# Calculated density and mean nearest-neighbour distance of crystals that contain selenium

The table below lists the density and mean nearest-neighbour distance of 8 crystals that contain selenium, calculated with PET-OMAD-S in UPET. The mean atomic mass requires no calculation of the kind reported here, since it is fixed by the chemical formula.

```
crystal     structure  mean atomic mass (u)  density (g/cm³)  mean nearest-neighbour distance (Å)
PbSe             Cmcm                   143              8.2                               3.0698
BiSeCl           Pnma                   108              6.4                               2.8053
Bi2Se3           Pnma                   131              7.9                               2.7992
Hg3Te2Se         P3m1                   156              7.9                               2.7369
ZnBeCd2Se4         Pm                    77              5.4                               2.3860
CuSe         P4_2/mmc                    71              5.9                               2.3804
Cu2GeSe3         Imm2                    73              5.7                               2.3718
Zn2SeS         Pmn2_1                    60              4.8                               2.3481
```

On the whole, a larger mean nearest-neighbour distance is accompanied by a higher density. An exception is BiSeCl. Its mean nearest-neighbour distance (2.8053 Å) is larger than that of Hg3Te2Se (2.7369 Å), yet its density, 6.4 g/cm³, is lower than the 7.9 g/cm³ of Hg3Te2Se.